### Results for films with (10-10) faces that contain arsenic: minimum direct gap, ionisation energy and electron affinity

The table lists 11 films with (10-10) faces that contain arsenic together with their minimum direct gap, ionisation energy and electron affinity. All values were calculated with HSE06@PBE in GPAW. A different method, PBEsol, was used to relax the structures first.

```
crystal               crystal structure                     film  minimum direct gap (eV)  ionisation energy (eV)  electron affinity (eV)
AlAs(10-10)                    wurtzite                    6.9 Å                      2.4                   5.805                    3.55
Al6SbAs3P2(10-10)                  P31m                   12.0 Å                      2.2                   5.765                    3.56
Ga5InAs6(10-10)                    P31m                   12.1 Å                      1.8                   5.410                    3.63
Al6SbAs5(10-10)                    P31m                    6.1 Å                      1.7                   5.629                    4.25
Al3In3SbAs3P2(10-10)               P31m                   18.6 Å                      1.7                   5.272                    3.62
GaAs(10-10)                           –  10 Å, As at the surface                      1.7                   5.279                    3.65
AlGa3In2As6(10-10)                 P31m                   12.3 Å                      1.6                   5.315                    3.68
Ga3Sb2As(10-10)                       –  11 Å, As at the surface                      1.1                   5.026                    3.92
Li6SbAs(10-10)                     R-3m                    6.5 Å                      1.1                   3.680                    2.60
Ga3SbAs2(10-10)                       –  10 Å, Sb at the surface                      1.0                   4.412                    3.65
Ga3As2N(10-10)                        –   10 Å, N at the surface                      0.5                   5.179                    4.70
```

On the whole, a higher ionisation energy goes with a larger minimum direct gap in this table. A few crystals may not follow this. Ga3As2N(10-10) and Li6SbAs(10-10) go against this tendency. Ga3As2N(10-10) has the higher ionisation energy of the two (5.179 eV and 3.680 eV), but its minimum direct gap of 0.5 eV is smaller than that of Li6SbAs(10-10), which is 1.1 eV.